Reading a table of minimum direct gaps for crystals of space group R-3

We calculated the minimum direct gaps of 9 crystals of space group R-3 with LDA, running the calculations in GPAW. The table gathers the results. The structures used here were relaxed beforehand with PBEsol, another method. The mean atomic mass is listed for convenience. It is taken from the formula, not from the calculations.

| crystal | minimum direct gap (eV) | mean atomic mass (u) |
|---|---|---|
| Al3GaO6 | 4.90 | 24.67 |
| TiZnO3 | 3.04 | 32.25 |
| NaNbO3 | 4.10 | 32.78 |
| Y2ScAlO6 | 4.33 | 34.57 |
| MgSnO3 | 2.91 | 38.20 |
| NaSbO3 | 2.88 | 38.55 |
| TaHO3 | 2.99 | 45.99 |
| ScInBi2O6 | 2.77 | 67.37 |
| Ba2TaBiO6 | 2.43 | 76.06 |

There is a tendency here, though not a strict law. A larger minimum direct gap generally goes with a lower mean atomic mass. Not every pair follows this rule. Y2ScAlO6 has a larger minimum direct gap than TiZnO3 (4.33 eV against 3.04 eV), yet its mean atomic mass is higher: 34.57 u against 32.25 u. Start by finding the ends of the range. Al3GaO6 has the largest minimum direct gap in the table, 4.90 eV, and Ba2TaBiO6 has the smallest minimum direct gap, 2.43 eV.